**Computed density, mean nearest-neighbour distance and minimum direct gap in crystals that contain selenium**

Calculations with LDA, performed in VASP, provide the density, mean nearest-neighbour distance and minimum direct gap of the 12 crystals that contain selenium gathered in the following table. Note that the mean atomic mass is determined by the composition, not by the calculations.

```
crystal    structure  density (g/cm³)  mean nearest-neighbour distance (Å)  minimum direct gap (eV)  mean atomic mass (u)
Mg6SeS5         P3m1            2.370                                 2.43                    2.682                    32
Mg4PbSe5        Imm2            4.236                                 2.58                    1.633                    70
AlCuSe2        I-42d            4.958                                 2.38                    1.021                    62
Zn3Se2S         P3m1            5.162                                 2.36                    1.364                    64
Cd3SeS2         P3m1            5.294                                 2.52                    0.585                    80
MgPbTeSe        P3m1            5.479                                 2.74                    1.212                   110
Cd4PbSe5        Imm2            5.998                                 2.64                    1.404                   105
Zn2HgSeS2         Cm            6.110                                 2.35                    0.696                    79
MoSeS            R3m            6.347                                 2.43                    1.726                    69
Pb4TeSe3        Imm2            7.050                                 2.93                    0.754                   149
HfSe2         P2_1/c            8.569                                 2.62                    0.706                   112
WSe2        P6_3/mmc            9.650                                 2.51                    1.614                   114
```

In terms of density, the table spans from Mg6SeS5, at 2.370 g/cm³, up to WSe2, at 9.650 g/cm³. On the whole, the density is higher where the mean atomic mass is higher, although the trend is not strict. Among the departures from this tendency is Cd3SeS2. Its mean atomic mass of 80 u exceeds the 69 u of MoSeS, whereas its density (5.294 g/cm³) is lower than the 6.347 g/cm³ found for MoSeS. The atoms of Cd3SeS2 take up more room than those of MoSeS, at 25.11 Å³ against 18.05 Å³ per atom. Because density is mean atomic mass over volume per atom, this is why Cd3SeS2 is less dense even though its atoms are heavier. Another exception is found in Mg4PbSe5 and Zn3Se2S. Here Mg4PbSe5 has the higher mean atomic mass, 70 u against 64 u for Zn3Se2S, while its density of 4.236 g/cm³ is lower than that of Zn3Se2S, which is 5.162 g/cm³. Density is the mean atomic mass divided by the volume per atom, so heavier atoms can be offset by a larger volume. This is what happens for Mg4PbSe5, whose volume per atom is 27.41 Å³, compared with 20.70 Å³ for Zn3Se2S, making Mg4PbSe5 the less dense crystal. If we separate the 3 crystals that contain magnesium from the rest, their mean density is 4.028 g/cm³, against 6.571 g/cm³ for the others. It is typical of LDA to give volumes somewhat smaller than measured, leading to densities that are slightly too high.